**Calculated mean nearest-neighbour distance and electron affinity across films that contain arsenic**

Here are 7 films that contain arsenic with their mean nearest-neighbour distance and electron affinity. None of these numbers were measured. They come from LDA calculations run in the unnamed plane-wave code.

```
crystal            crystal structure                     film  mean nearest-neighbour distance (Å)  electron affinity (eV)
Ga3AsP2(11-20)                  P3m1                    3.9 Å                               2.2872                    3.99
In4As3N(11-20)                   R3m                    4.1 Å                               2.3700                    4.00
Al2Ga2As3P(11-20)                R3m                    7.9 Å                               2.3756                    4.42
Ga2In3As2P3(010)                Imm2                    4.0 Å                               2.3925                    4.05
AlAs(10-10)                 wurtzite                   13.9 Å                               2.4083                    4.11
In3AsP2(11-20)                  P3m1                    6.2 Å                               2.5246                    4.87
In3Sb2As(110)                      –  14 Å, As at the surface                               2.7103                    4.39
```

The electron affinity and the mean nearest-neighbour distance tend to rise together. Where the electron affinity is larger, the mean nearest-neighbour distance is usually larger too. Al2Ga2As3P(11-20) and AlAs(10-10) go against the trend. The electron affinity is 4.42 eV for Al2Ga2As3P(11-20) and 4.11 eV for AlAs(10-10). But the mean nearest-neighbour distance is 2.3756 Å for Al2Ga2As3P(11-20) and 2.4083 Å for AlAs(10-10), so it is smaller for Al2Ga2As3P(11-20). The electron affinity ranges from 3.99 eV for Ga3AsP2(11-20) up to 4.87 eV for In3AsP2(11-20).